The data set contains 16 crystals of the CdI2 type. For each, the lattice parameter c, minimum optical phonon frequency and volume per atom were calculated with PBE+D3(BJ), using VASP 6.6.1.

```
crystal  c (Å)  min. optical phonon at Γ (cm⁻¹)  volume per atom (Å³)
PtS2      4.67                              294                  17.3
VSe2      5.99                              148                  18.8
IrSe2     4.98                              152                  19.4
TaSe2     6.15                              156                  21.0
HfS2      5.76                              152                  21.5
MgCl2     5.85                              158                  22.1
VTe2      6.35                              109                  23.4
IrTe2     5.29                              123                  23.7
CdCl2     5.80                              130                  24.9
NbTe2     6.57                              113                  25.0
TiTe2     6.37                              102                  25.1
SiTe2     6.52                               84                  26.4
ZrTe2     6.54                              101                  28.4
HfTe2     6.56                              103                  28.6
SnTe2     5.70                              108                  30.3
BaCl2     5.37                              118                  35.5
```

Values of the volume per atom lie between 17.3 Å³, for PtS2, and 35.5 Å³, for BaCl2. As a tendency, the volume per atom is smaller for crystals whose minimum optical phonon frequency is higher.

BaCl2 and TiTe2 run against the tendency: with a minimum optical phonon frequency of 118 cm⁻¹ against 102 cm⁻¹, BaCl2 has the higher minimum optical phonon frequency, whereas its volume per atom, 35.5 Å³ against 25.1 Å³, is larger. Along the series TiTe2 25.1 Å³, ZrTe2 28.4 Å³, HfTe2 28.6 Å³, in which one element is replaced by the next one down its group, the volume per atom increases at each step. Averaged over the 3 crystals that contain selenium, the volume per atom is 19.7 Å³, while the remaining crystals average 25.6 Å³.